## Sheets that contain cadmium: band gap and ionisation energy

The values in the table come from rev-vdW-DF2 calculations in Quantum ESPRESSO and give the band gap and ionisation energy of 10 sheets that contain cadmium.

```
crystal                       form  band gap (eV)  ionisation energy (eV)
CdPSe3                    2 layers           1.15                    5.84
CdH2O2                    4 layers           1.73                    4.48
CdMoTeO6                  2 layers           3.03                    8.19
CdSiCl6               single layer           3.71                    7.70
CdCl2      turned 180°, Cl over Cl           3.61                    8.12
CdBr2         parallel, Br over Cd           2.92                    7.35
Cd3Br4Cl2                 2 layers           3.03                    7.49
CdPb3O4                   2 layers           1.35                    4.27
CdSnP2S6                  3 layers           1.51                    5.81
CdPbBr4               single layer           2.83                    6.96
```

In most cases, a crystal with a larger band gap also has a higher ionisation energy. The tendency does not hold for CdH2O2 and CdPSe3. With 1.73 eV against 1.15 eV, CdH2O2 has the larger band gap, yet its ionisation energy is lower: 4.48 eV against 5.84 eV. The band gap is largest for CdSiCl6, at 3.71 eV, and smallest for CdPSe3, at 1.15 eV.